The table below lists the ionisation energy, band gap and electron affinity of 8 films with (0001) faces, all calculated with PBE in SIESTA. Structural relaxation had been carried out beforehand with PBEsol, and these structures were used without change.

```
crystal,crystal structure,film,ionisation energy (eV),band gap (eV),electron affinity (eV)
Y2O3(0001),R-3c,10.0 Å,3.40,2.92,0.5
Sc2O3(0001),R-3c,4.7 Å,3.75,2.71,1.0
Ge(0001),P6_3/mmc,"6.6 Å, H-capped",4.57,0.86,3.7
Si3N4(0001),P6_3/m,7.3 Å,5.68,1.82,3.9
Ga2O3(0001),R-3c,4.5 Å,6.15,2.50,3.6
CdSnO3(0001),R-3,15.0 Å,6.29,1.46,4.8
Al2O3(0001),R-3c,8.7 Å,6.64,5.00,1.6
Lu2S3(0001),R-3c,9.0 Å,6.98,2.39,4.6
```

- Among these crystals, Al2O3(0001) has the largest band gap, at 5.00 eV, while Ge(0001) has the smallest, at 0.86 eV.
- The band gap and the electron affinity broadly move in opposite directions: where the band gap is larger, the electron affinity is usually smaller.
- Among the departures from this tendency is Lu2S3(0001). Its band gap of 2.39 eV exceeds the 0.86 eV of Ge(0001), whereas its electron affinity (4.6 eV) is larger than the 3.7 eV found for Ge(0001).
- For the 5 entries that contain oxygen, the mean band gap comes to 2.92 eV. The other entries average 1.69 eV.